### Crystals with the half-Heusler structure: Debye temperature, volume per atom and density

For 13 crystals with the half-Heusler structure we calculated the Debye temperature, volume per atom and density with PBE, using VASP, and collected the results in the table below.

```
crystal  elastic Debye temperature (K)  volume per atom (Å³)  density (g/cm³)
TiCoSb                             410                17.025             7.43
CaMgGe                             348                26.118             2.90
LiZnN                              639                 9.961             4.80
VFeSb                              366                16.184             7.82
LaPtBi                             192                28.190            10.66
TiOsTe                             300                19.572            10.34
TaFeSb                             358                17.582            11.29
NbFeSb                             393                17.586             8.51
VCoSi                              598                13.246             5.76
MgCuSb                             305                20.361             5.70
YNiSb                              336                21.468             6.94
LiMgBi                             189                23.496             5.66
LuPtBi                             202                24.699            12.98
```

- Of the crystals listed, LiZnN has the highest Debye temperature (639 K) and LiMgBi the lowest (189 K).
- As a rule, the volume per atom is smaller where the Debye temperature is higher. This is a tendency, not a strict law.
- CaMgGe and TiOsTe are an example where the tendency fails: the Debye temperature of CaMgGe is higher (348 K against 300 K), and still its volume per atom, 26.118 Å³, is larger than the 19.572 Å³ found for TiOsTe.
- Not every group series is regular. In VFeSb 366 K, NbFeSb 393 K, TaFeSb 358 K, with one element moving down its group, the Debye temperature does not rise or fall steadily.
- If you separate the 3 crystals that contain bismuth from the others, their mean Debye temperature is 194 K, against 405 K for the remainder.